**Densities of crystals of three elements**

The table lists the densities of 12 crystals of three elements, calculated with HSE06 in the unnamed plane-wave code. The mean atomic mass follows directly from the formula.

| crystal | density (g/cm³) | mean atomic mass (u) |
|---|---|---|
| CdHg3Se4 (P-43m) | 7.275 | 128.8 |
| Al3As2N (Imm2) | 3.810 | 40.8 |
| BaHCl (P4/nmm) | 4.124 | 57.9 |
| CdHgS2 (P-4m2) | 6.088 | 94.3 |
| AgRuSe2 (I-42d) | 6.481 | 91.7 |
| Al4SbP3 (P-4m2) | 2.972 | 40.3 |
| MgHgSe2 (P-4m2) | 5.707 | 95.7 |
| NaScTe2 (P4/mmm) | 4.897 | 80.8 |
| Cs2SnI6 (Fm-3m) | 4.585 | 127.3 |
| Sn2TeSe (P4/mmm) | 6.170 | 111.0 |
| GaBAs2 (I-42d) | 5.396 | 57.6 |
| Ga2AsP (P4/mmm) | 5.692 | 61.3 |

Where the density is higher, the mean atomic mass tends to be higher too. The trend fails for AgRuSe2 against Cs2SnI6. With the higher density (6.481 g/cm³ against 4.585 g/cm³), AgRuSe2 has the lower mean atomic mass (91.7 u against 127.3 u).

Cs2SnI6 is less dense than AgRuSe2 although its atoms are heavier, because they take up more room: 46.1 Å³ per atom against 23.5 Å³. The 4 crystals that contain selenium have a mean density of 6.408 g/cm³, the others one of 4.696 g/cm³. The density ranges from 2.972 g/cm³ for Al4SbP3 to 7.275 g/cm³ for CdHg3Se4.